The following elastic constant C11, formation energy, elastic constant C13 and elastic constant C44 of 11 crystals that contain gallium were calculated with UPET at the PET-OMat-S level.

```
crystal     structure  C11 (GPa)  formation energy (eV/atom)  C13 (GPa)  C44 (GPa)
Mg6Zn2GaN      P4/mmm      89.63                      0.0533         16        6.6
GaAuTe2           R3m      64.54                     -0.1946         23       11.6
Ga5SbAs3P         R3m     110.40                     -0.2784         27       33.2
Al2Ga3As4P        R3m     126.47                     -0.4047         31       36.0
GaCuSeS          P3m1      87.34                     -0.4100         35       22.1
GaBAsN            R3m     278.31                     -0.2700         38       64.8
AlGa2SbAs2      I-4m2     107.05                     -0.2922         40       43.8
Ga3InSb2N6       P31m     217.15                      0.1106         47        1.0
V2Ga3As3          R32     112.12                     -0.0053         52       42.5
Al5GaN6            R3     367.94                     -1.3067         88      108.8
Y2ScGaN4        P-42m     167.49                     -1.2025        101       48.3
```

The formation energy of Ga3InSb2N6, 0.1106 eV/atom, is the highest formation energy listed, while that of Al5GaN6, -1.3067 eV/atom, is the lowest formation energy. As a rule, though not strictly, the elastic constant C44 falls as the formation energy rises in this table. GaBAsN and GaCuSeS go against this tendency: GaBAsN has the higher formation energy (-0.2700 eV/atom against -0.4100 eV/atom), yet its elastic constant C44 is higher (64.8 GPa against 22.1 GPa).